### Comparison of density, formation energy and mean nearest-neighbour distance across crystals of space group P6_3/mmc

The table below lists the density, formation energy and mean nearest-neighbour distance of 7 crystals of space group P6_3/mmc, as calculated with PW91 in SIESTA. Unlike the other columns, the mean atomic mass is obtained from the formula alone and was not calculated.

```
crystal  density (g/cm³)  mean atomic mass (u)  formation energy (eV/atom)  mean nearest-neighbour distance (Å)
InCuO2             6.052                    53                       -1.13                                1.947
GaCuO2             6.003                    41                       -1.33                                1.911
InNi2              9.115                    77                        0.05                                2.535
GaCu3              8.511                    65                       -0.09                                2.597
Hf2SnC            11.487                   122                       -0.80                                2.488
InFeO3             5.907                    44                       -1.45                                2.035
AlCuO2             4.957                    31                       -2.11                                1.894
```

A tendency can be seen in the table: where the mean atomic mass is higher, the density is usually higher too. Exceptions do occur. For InFeO3, a mean atomic mass of 44 u is found together with a density of 5.907 g/cm³, and for GaCuO2, a mean atomic mass of 41 u together with a density of 6.003 g/cm³. Thus InFeO3 has the higher mean atomic mass, but its density is lower. The density is obtained as the mean atomic mass divided by the volume per atom. With the mass in u and the volume in Å³, the quotient is multiplied by 1.6605 to give g/cm³. At one end of the range lies Hf2SnC, whose density of 11.487 g/cm³ is the highest in the table. At the other end lies AlCuO2, with 4.957 g/cm³.

Since PW91 usually gives slightly larger volumes than measured, the calculated densities are slightly too low.